Below are 10 point defects in crystals that contain aluminium. Their distance to the site's neighbours and change in volume per atom come from PBEsol calculations run in VASP.

| crystal | crystal structure | defect | mean distance to neighbours (Å) | change in volume (%) |
|---|---|---|---|---|
| V3Al3N8 | R3 | Sn-doped, cell of 28 atoms | 2.039 | 2.71 |
| AlGa2Sb3 | Cm | 25% Si | 2.641 | 0.43 |
| Al2GaN3 | P6_3mc | 25% Si | 1.854 | −0.70 |
| Al2Ga2SiO8 | Cm | 6.25% N | 1.864 | 1.11 |
| Al3NiRu2 | Cmmm | 12.5% Au, +0.75% biaxial strain in the (001) plane | 2.764 | 0.09 |
| AlInSbP | P3m1 | Mg-doped, cell of 36 atoms | 2.672 | 0.49 |
| CeAl2 | cubic Laves | 6.25% Pb | 2.910 | 2.41 |
| Sc3Al2GaN6 | Cm | 8.33% O | 2.027 | −1.84 |
| GaAlSb2 | Pmc2_1 | Ge-doped, cell of 32 atoms | 2.698 | 0.77 |
| AlGa2N3 | P3m1 | 16.7% Zn | 2.019 | 0.78 |

The distance to the site's neighbours ranges from 1.854 Å for Al2GaN3 with 25% Si up to 2.910 Å for CeAl2 with 6.25% Pb. In this table the change in volume per atom and the distance to the site's neighbours show no clear relation. The 4 crystals that contain nitrogen have a mean distance to the site's neighbours of 1.985 Å, the others one of 2.591 Å.